Ran 10 crystals of space group P-1 that contain oxygen in GPAW 26.7.0 with PBE. The table lists the resulting lattice parameter b, lattice parameter a and band gap. These calculations do not show whether all of these crystals can be made. Some exist only on paper.

| crystal | b (Å) | a (Å) | band gap (eV) |
|---|---|---|---|
| Rb4SnO4 | 6.91 | 6.908 | 2.18 |
| HfSi2GeO8 | 5.28 | 4.482 | 2.48 |
| NaZnP2HO7 | 6.63 | 6.590 | 4.47 |
| Hf2SiGeO8 | 5.46 | 4.658 | 2.66 |
| SiGeSn2O8 | 5.44 | 4.642 | 1.34 |
| VBi2SbO8 | 5.58 | 4.892 | 1.11 |
| HfSiSn2O8 | 5.02 | 4.978 | 2.38 |
| CaFe2O4 | 5.79 | 5.737 | 0.00 |
| BiSbAs2O10 | 5.75 | 5.534 | 1.15 |
| Al2SnO5 | 7.57 | 5.830 | 2.31 |

Band gap runs from 0.00 eV for CaFe2O4 up to 4.47 eV for NaZnP2HO7. In this table, band gap does not track lattice parameter b in any visible way.